## Table of crystals with the cubic perovskite structure that contain oxygen with computed elastic constant C12 and minimum direct gap

The table below lists elastic constant C12 and minimum direct gap for 6 crystals with the cubic perovskite structure that contain oxygen, all calculated with revTPSS in VASP 6.6.1.

```
crystal	C12 (GPa)	minimum direct gap (eV)
HfPbO3	90.7	2.43
CaTiO3	94.2	2.43
PbZrO3	86.7	2.39
SrTiO3	96.7	2.25
BaTiO3	104.1	1.96
PbTiO3	117.3	1.65
```

Of all entries, PbTiO3 has the highest elastic constant C12, at 117.3 GPa, and PbZrO3 the lowest, at 86.7 GPa. For most of these crystals, a larger minimum direct gap goes along with a lower elastic constant C12. The tendency does not hold for CaTiO3 and PbZrO3. The minimum direct gap is 2.43 eV for CaTiO3 and 2.39 eV for PbZrO3, while the elastic constant C12 is 94.2 GPa and 86.7 GPa respectively, so the elastic constant C12 of CaTiO3 is higher. In the series CaTiO3 94.2 GPa, SrTiO3 96.7 GPa, BaTiO3 104.1 GPa, only one element changes, moving down its group, and the elastic constant C12 rises at every step.